The table gives band gap and mean nearest-neighbour distance of 7 crystals of the ReO3 type that contain fluorine. These are calculated values, obtained with PBEsol in Quantum ESPRESSO 7.5.

| crystal | band gap (eV) | mean nearest-neighbour distance (Å) |
|---|---|---|
| YF3 | 7.368 | 2.16 |
| InF3 | 3.888 | 2.06 |
| ScF3 | 6.303 | 2.01 |
| TiF3 | 0.000 | 1.95 |
| FeF3 | 0.000 | 1.93 |
| CoF3 | 0.000 | 1.88 |
| AlF3 | 7.489 | 1.81 |

YF3 has the largest mean nearest-neighbour distance in the table, at 2.16 Å. AlF3 has the smallest, at 1.81 Å. In this table the band gap and the mean nearest-neighbour distance show no clear relation.